Here are 11 point defects in crystals that contain tin with their change in volume per atom and distance to the site's neighbours, calculated with SevenNet-l3i5 using SevenNet 0.13.0.

| crystal | crystal structure | defect | change in volume (%) | mean distance to neighbours (Å) |
|---|---|---|---|---|
| Cu3PtSn4 | P2/m | 8.33% Zn | 0.86 | 2.749 |
| CdCu2SnSe4 | I-42m | Sb-doped, cell of 32 atoms | 0.33 | 2.679 |
| MgSn2PbO6 | R3 | Cl-doped, cell of 30 atoms | 5.51 | 2.672 |
| CaSnF6 | R-3 | Sb-doped, cell of 32 atoms | 1.47 | 2.019 |
| Ba2SrSn3O9 | P-3m1 | Cl-doped, cell of 30 atoms | 5.03 | 2.537 |
| Zr2Hf3Sn | Pmm2 | Sc-doped, cell of 24 atoms | -0.09 | 3.202 |
| Si6Ge3Sn2C | P1 | Sb-doped, cell of 48 atoms | 0.85 | 2.711 |
| SiSn3O8 | Cmmm | F-doped, cell of 24 atoms | 3.59 | 2.197 |
| Zr2Sn2SeS7 | Cm | Cl-doped, cell of 24 atoms | 1.28 | 2.818 |
| CoSn2 | I4/mcm | Sb-doped, cell of 24 atoms | 0.20 | 3.168 |
| Si7Sn5 | Cm | 7.14% As | 0.75 | 2.693 |

On the whole, the distance to the site's neighbours falls as the change in volume per atom rises in this table. Against this, Cl-doped Zr2Sn2SeS7 has a larger change in volume per atom than Sb-doped CdCu2SnSe4 (1.28 % against 0.33 %), while its distance to the site's neighbours is larger: 2.818 Å against 2.679 Å. Looking at distance to the site's neighbours, Sc-doped Zr2Hf3Sn comes out highest at 3.202 Å and Sb-doped CaSnF6 lowest at 2.019 Å.